The table below gives the density of states near the Fermi level and work function of 10 films with (110) faces. All values come from revPBE calculations carried out in PySCF 2.15.1. A relaxation with PBEsol precedes these calculations and fixes the crystal structures.

```
crystal,crystal structure,film,DOS within 0.2 eV of the Fermi level (states/eV per atom),work function (eV)
Al2SbAs(110),–,"8 Å, As at the surface",0.254,4.7
In2PbTe3(110),–,"13 Å, Pb at the surface",0.333,3.9
LiPb(110),CsCl type,12.4 Å,0.334,3.6
Al2BiSb(110),–,"8 Å, Bi at the surface",0.348,4.4
ZnAlPd(110),–,"8 Å, Zn at the surface",0.382,3.9
AlSb(110),–,"8 Å, Sb at the surface",0.400,4.8
ZnAl2HgPd2(110),–,"8 Å, Hg at the surface",0.451,3.9
InTe(110),–,"13 Å, In at the surface",0.476,4.2
MoSiGe(110),I4mm,9.2 Å,0.517,4.2
Ta4SeS(110),P4mm,9.4 Å,0.526,4.0
```

The density of states near the Fermi level spans a range from 0.254 states/eV per atom for Al2SbAs(110) to 0.526 states/eV per atom for Ta4SeS(110). The data reveal no systematic link between the density of states near the Fermi level and the work function. For the 3 crystals that contain antimony, the density of states near the Fermi level averages 0.334 states/eV per atom. The remaining crystals average 0.431 states/eV per atom.